Point defects in crystals that contain antimony: change in volume per atom and distance to the site's neighbours

The table below lists the change in volume per atom and distance to the site's neighbours of 10 point defects in crystals that contain antimony. All values were calculated with PBE in Quantum ESPRESSO 7.5.

| crystal | crystal structure | defect | change in volume (%) | mean distance to neighbours (Å) |
|---|---|---|---|---|
| In4Sb3N | P-4m2 | 25% Cd | -1.61 | 2.399 |
| BiSb | P2_1/m | 25% Pb | -1.38 | 3.265 |
| In3SbAsP | Cm | 25% S | -1.22 | 2.720 |
| Sb | R-3m | In-doped, cell of 32 atoms | -0.78 | 2.975 |
| Al3In3SbAs5 | Cm | 16.7% Zn | -0.25 | 2.510 |
| Al6SbAs5 | P3m1 | 5% Ge | -0.03 | 2.451 |
| InSb | zinc blende | Sn-doped, cell of 32 atoms | 0.72 | 2.901 |
| In4Sb3P | P-43m | Sn-doped, cell of 32 atoms | 0.74 | 2.835 |
| GaAlSb2 | P-4m2 | 25% Cd | 1.90 | 2.775 |
| Ga3SbP2 | P3m1 | 16.7% Cd | 2.93 | 2.559 |

Of all the crystals in the table, BiSb with 25% Pb has the largest distance to the site's neighbours, 3.265 Å, and In4Sb3N with 25% Cd has the smallest, 2.399 Å. For this set of crystals, there is no clear link between the change in volume per atom and the distance to the site's neighbours. Averaged over the 3 crystals that contain arsenic, the distance to the site's neighbours is 2.560 Å. Over all the others, it is 2.816 Å.